Record of elastic constant C33 and transverse speed of sound for crystals of space group R32

This entry records the elastic constant C33 and transverse speed of sound of 13 crystals of space group R32. The values came from MACE-MPA-0+D3(BJ) calculations run in MACE.

```
crystal    C33 (GPa)  transverse speed of sound (km/s)
MgSiO3           438                               5.7
ScAl5N6          284                               5.5
AlInO3           283                               3.9
LuScO3           232                               3.4
ScInO3           230                               3.5
YGaO3            219                               3.3
CdSnO3           190                               2.6
AlGaS3           168                               3.2
AlInS3           147                               2.8
YAlS3            132                               3.1
AlGaSe3          128                               2.2
SrTi2B2O7        126                               2.2
AlInSe3          106                               1.9
```

Crystals with a higher transverse speed of sound mostly had a higher elastic constant C33 as well. Against this tendency, the elastic constant C33 of YAlS3 (132 GPa) was lower than that of CdSnO3 (190 GPa), even though YAlS3 had the higher transverse speed of sound (3.1 km/s against 2.6 km/s). Down the group, step by step, the elastic constant C33 went down without exception: AlInO3 283 GPa, AlInS3 147 GPa, AlInSe3 106 GPa.